Crystals of four elements: band gaps

For 11 crystals of four elements, the band gaps shown below come from calculations with mBJ, run in VASP. The atoms sit where a prior relaxation with LDA placed them. The mean atomic mass is not a result of the calculations. It follows directly from the chemical formula.

| crystal | structure | mean atomic mass (u) | band gap (eV) |
|---|---|---|---|
| MgZn2CdO4 | P-4m2 | 41 | 2.4 |
| Mg4ZnCdO6 | P2/m | 31 | 4.6 |
| Na2H2SeO | Pm | 24 | 3.8 |
| Cs2Zn3TeN2 | P6/mmm | 77 | 1.9 |
| Sr3MgPtO6 | R-3c | 53 | 3.7 |
| Cs2Zn3SN2 | P6/mmm | 65 | 1.8 |
| SrCaPb2O6 | I-42m | 64 | 0.8 |
| Sr2ZrTiO6 | Fm-3m | 41 | 3.6 |
| Li2TaVO6 | R3 | 34 | 3.1 |
| In4SbAs2P | Pm | 95 | 0.6 |
| ZrSnPb2O6 | P4/mmm | 72 | 3.5 |

Where the mean atomic mass is higher, the band gap is mostly smaller. Sr3MgPtO6 and Li2TaVO6 go against this tendency. Sr3MgPtO6 has the higher mean atomic mass (53 u against 34 u), yet its band gap is larger than that of Li2TaVO6: 3.7 eV compared with 3.1 eV. The comparison of Cs2Zn3TeN2 with SrCaPb2O6 runs against the trend as well. Although Cs2Zn3TeN2 has the higher mean atomic mass (77 u versus 64 u), the band gap of Cs2Zn3TeN2, at 1.9 eV, is larger than the 0.8 eV found for SrCaPb2O6. Looking at band gap alone, Mg4ZnCdO6 leads with 4.6 eV, and In4SbAs2P trails with 0.6 eV.